Band gap, ionisation energy and electron affinity computed for films that contain zinc

The table below lists the band gap, ionisation energy and electron affinity of 7 films that contain zinc, calculated with PBE+U in VASP 6.6.1. Structural relaxation had been carried out beforehand using PBEsol.

```
crystal         crystal structure    film  band gap (eV)  ionisation energy (eV)  electron affinity (eV)
Mg2Zn3Te5(010)                R3m   4.4 Å            2.8                    5.71                    2.95
Mg2ZnO3(11-20)              P-3m1   9.0 Å            1.7                    4.86                    3.21
Zn2SeS(100)                Pmn2_1   7.8 Å            2.7                    6.14                    3.45
ZnSe(10-10)              wurtzite  10.3 Å            2.1                    5.86                    3.77
ZnO(10-10)               wurtzite   5.6 Å            1.8                    6.26                    4.42
ZnCdO2(100)                Pmn2_1  10.2 Å            1.0                    5.98                    4.98
ZnSnO3(001)                  C2/m   5.9 Å            2.0                    7.59                    5.54
```

The ionisation energy ranges from 4.86 eV for Mg2ZnO3(11-20) to 7.59 eV for ZnSnO3(001). In general, a higher ionisation energy is accompanied by a larger electron affinity. One departure from the trend involves Mg2Zn3Te5(010) and Mg2ZnO3(11-20): Mg2Zn3Te5(010) has the higher ionisation energy of the two (5.71 eV versus 4.86 eV) but the smaller electron affinity (2.95 eV versus 3.21 eV).